Calculated density, volume per atom and formation energy of 17 crystals that contain phosphorus are given below. Method: PBEsol. Program: VASP. Mean atomic mass is fixed by the formula and is not a calculated quantity.

```
crystal,structure,density (g/cm³),volume per atom (Å³),mean atomic mass (u),formation energy (eV/atom)
GaTlAsP,P3m1,6.4,24.815,95.0,0.000
Nb2BP,P6_3/mmc,6.8,13.818,56.9,-0.911
In4B2Sb3P3,P3m1,5.4,24.201,78.3,0.131
AlBiAsP,Cc,5.9,24.180,85.5,-0.092
Sn4AsP3,Pm-3m,6.2,21.567,80.3,-0.084
BaSn2AsP,P4mm,4.8,33.127,96.1,-0.281
CuPS2,R3m,3.6,18.092,39.7,-0.063
Ga4As3P,P-4m2,5.0,21.998,66.8,-0.331
CsTi2PC,P4mm,3.8,23.785,54.3,-0.431
Rb2Zr2Au2PN3,Fmm2,5.5,24.945,82.0,-0.550
In5SbAs3P,Cm,5.5,28.823,95.2,-0.158
EuCo2P2,I4/mmm,7.9,13.983,66.4,-1.035
GaIn3Sb2P2,Amm2,5.3,28.336,90.0,-0.093
In3AsP2,Cm,5.1,26.311,80.2,-0.194
V3Ga3P8,P-6,3.7,19.602,43.6,-0.009
Ga3In3As2P4,Cm,4.9,23.566,68.9,-0.250
Ga3InSb2AsP,Cm,5.3,26.173,84.2,-0.168
```

In this table, formation energy does not follow mean atomic mass in any clear way. The mean atomic mass of Ga4As3P (66.8 u) is close to that of EuCo2P2 (66.4 u). Their formation energies differ clearly: −0.331 eV/atom against −1.035 eV/atom. Formation energy: maximum 0.131 eV/atom (In4B2Sb3P3), minimum −1.035 eV/atom (EuCo2P2).